The table lists the shear modulus, Debye temperature and mean nearest-neighbour distance of 7 crystals that contain vanadium. All values were calculated with PBEsol in the unnamed plane-wave code.

| crystal | structure | shear modulus (GPa) | elastic Debye temperature (K) | mean nearest-neighbour distance (Å) |
|---|---|---|---|---|
| NbVMo2 | F-43m | 82.92 | 406 | 2.703 |
| TiVGe2 | Imm2 | 36.90 | 318 | 2.583 |
| ScVSi4 | F222 | 103.93 | 686 | 2.537 |
| ZrHfV2N4 | P4/mmm | 160.13 | 654 | 2.161 |
| ZrV2CN2 | Imm2 | 145.18 | 728 | 2.052 |
| TaVN | P3m1 | 139.31 | 506 | 2.049 |
| NbV5CoRh | Pmm2 | 106.26 | 513 | 2.402 |

NbVMo2 has the largest mean nearest-neighbour distance in the table, 2.703 Å. The smallest mean nearest-neighbour distance belongs to TaVN, with 2.049 Å. As a rule, the mean nearest-neighbour distance is smaller in the crystals whose shear modulus is higher. The rule is not strict. Compare ZrHfV2N4 and TaVN. The shear modulus is higher for ZrHfV2N4, 160.13 GPa against 139.31 GPa. Still, the mean nearest-neighbour distance of ZrHfV2N4 is larger, 2.161 Å against 2.049 Å.